Below are 11 films with (010) faces with their density of states near the Fermi level, surface energy and mean nearest-neighbour distance. The values were calculated with LDA, using VASP.

| crystal | crystal structure | film | DOS within 0.2 eV of the Fermi level (states/eV per atom) | surface energy (J/m²) | mean nearest-neighbour distance (Å) |
|---|---|---|---|---|---|
| Li2CuO2(010) | Immm | 5.4 Å | 0.19 | 0.79 | 1.87 |
| TiO(010) | C2/m | 4.1 Å | 0.52 | 1.46 | 2.00 |
| Ta2NbCN2(010) | Amm2 | 9.1 Å | 0.52 | 3.81 | 2.04 |
| PdPTe(010) | Cm | 5.4 Å | 0.61 | 0.87 | 2.40 |
| NbWB2(010) | Amm2 | 8.0 Å | 0.63 | 4.38 | 2.05 |
| VRuO4(010) | P2_1/c | 4.7 Å | 0.68 | 1.42 | 1.80 |
| NbW(010) | Cmmm | 11.2 Å | 0.81 | 3.03 | 2.72 |
| TaMo4(010) | Fmmm | 4.5 Å | 0.98 | 3.03 | 2.54 |
| TaV2W3(010) | Cmmm | 4.4 Å | 1.26 | 3.22 | 2.54 |
| Co3NiSi2(010) | P2_1/m | 3.7 Å | 1.53 | 2.75 | 2.27 |
| CdNiPt2(010) | C2/m | 4.1 Å | 1.83 | 2.15 | 2.56 |

- Of the crystals in the table, NbW(010) has the largest mean nearest-neighbour distance, 2.72 Å, and VRuO4(010) the smallest mean nearest-neighbour distance, 1.80 Å.
- Crystals with a higher density of states near the Fermi level mostly have a larger mean nearest-neighbour distance as well, though not without exceptions.
- Not every pair follows the tendency. VRuO4(010) has a higher density of states near the Fermi level than Ta2NbCN2(010) (0.68 states/eV per atom against 0.52 states/eV per atom), yet its mean nearest-neighbour distance of 1.80 Å is smaller than the 2.04 Å of Ta2NbCN2(010).